The values of Fermi velocity and volume per atom shown here for 9 crystals that contain phosphorus were obtained from calculations with revPBE, run in SIESTA.

| crystal | mean Fermi velocity (×10⁵ m/s) | volume per atom (Å³) |
|---|---|---|
| MoP (WC type) | 5.9 | 14.7 |
| NbP (WC type) | 3.0 | 16.2 |
| MgGeBiP (R3m) | 7.1 | 27.6 |
| CoNiPCl (P3m1) | 2.6 | 16.5 |
| TaNbP2 (P3m1) | 2.0 | 19.9 |
| GaSbP2 (P-4m2) | 4.9 | 26.7 |
| TaP (WC type) | 4.1 | 16.1 |
| WP (WC type) | 6.5 | 14.8 |
| CoNiPBr (P3m1) | 2.6 | 18.7 |

No clear connection between Fermi velocity and volume per atom can be seen among these crystals. The highest Fermi velocity in the table belongs to MgGeBiP (7.1 ×10⁵ m/s), the lowest to TaNbP2 (2.0 ×10⁵ m/s). Because revPBE usually gives slightly larger volumes than measured, the densities it yields are usually slightly too low. Not every crystal in this set has necessarily been made, and some exist only on paper. Calculations of this kind cannot settle whether they can be.